## Results for crystals of space group P3m1 that contain sulfur: net spin moment per atom and density of states near the Fermi level

We calculate net spin moment per atom and density of states near the Fermi level for 9 crystals of space group P3m1 that contain sulfur with PBE+D3(BJ), running GPAW, and list the results below. The mean atomic mass is not a calculated result. It follows directly from the formula.

```
crystal    net moment per atom (μB)  mean atomic mass (u)  DOS within 0.2 eV of the Fermi level (states/eV per atom)
Ti2VSe2S4                      0.11                 48.10                                                        0.3
VSnSe3S                        0.18                 73.10                                                        0.3
FeSbS4                         0.30                 50.97                                                        0.9
VMoTeS3                        0.11                 61.78                                                        0.4
TaReSe3S                       0.04                106.02                                                        0.7
NbVSe2S2                       0.15                 60.99                                                        0.6
ZrVSe3S                        0.17                 68.52                                                        0.3
ReMo2S6                        0.05                 63.39                                                        0.4
VBiSe2S2                       0.14                 80.33                                                        0.5
```

In this table the density of states near the Fermi level and the mean atomic mass show no clear relation. Among these crystals, 6 contain vanadium. Their density of states near the Fermi level averages 0.4 states/eV per atom, while the rest average 0.7 states/eV per atom.